**Numerical results for films with (11-20) faces: mean nearest-neighbour distance and surface energy**

For 10 films with (11-20) faces, the mean nearest-neighbour distance and surface energy were calculated with PET-OMat-S, using UPET, and are listed below.

```
crystal,crystal structure,film,mean nearest-neighbour distance (Å),surface energy (J/m²)
KLiNb2Se4(11-20),P-3m1,8.8 Å,2.614,0.825
GaAlAs2(11-20),P3m1,8.0 Å,2.453,0.557
BaHfCCl(11-20),R3m,5.4 Å,2.368,0.497
Al4CuRu(11-20),R-3m,8.1 Å,2.474,1.310
LuAuGe(11-20),P6_3mc,6.7 Å,2.735,1.157
MgZn4S5(11-20),R3m,5.8 Å,2.307,0.448
Ca3Se2S(11-20),P-6m2,4.1 Å,2.744,0.535
Mn2NiAuSb2(11-20),R3m,8.6 Å,2.533,0.808
Si3Ge3C2(11-20),P3m1,8.4 Å,2.063,0.351
MnFeSe2(11-20),P-3m1,3.8 Å,2.438,0.106
```

In the table, the mean nearest-neighbour distance of Ca3Se2S(11-20) (2.744 Å) is the largest, and that of Si3Ge3C2(11-20) (2.063 Å) the smallest. As a tendency, the crystals with the larger mean nearest-neighbour distances also have the higher surface energies.

The tendency does not hold for Ca3Se2S(11-20) compared with Al4CuRu(11-20). Although the mean nearest-neighbour distance of Ca3Se2S(11-20) is larger, at 2.744 Å against 2.474 Å, its surface energy of 0.535 J/m² is lower than the 1.310 J/m² of Al4CuRu(11-20). A further exception concerns MnFeSe2(11-20) and MgZn4S5(11-20): MnFeSe2(11-20) has the larger mean nearest-neighbour distance (2.438 Å against 2.307 Å), yet its surface energy is lower (0.106 J/m² against 0.448 J/m²). The mean nearest-neighbour distance of GaAlAs2(11-20), 2.453 Å, is close to that of Al4CuRu(11-20), 2.474 Å. Their surface energies differ clearly: 0.557 J/m² against 1.310 J/m².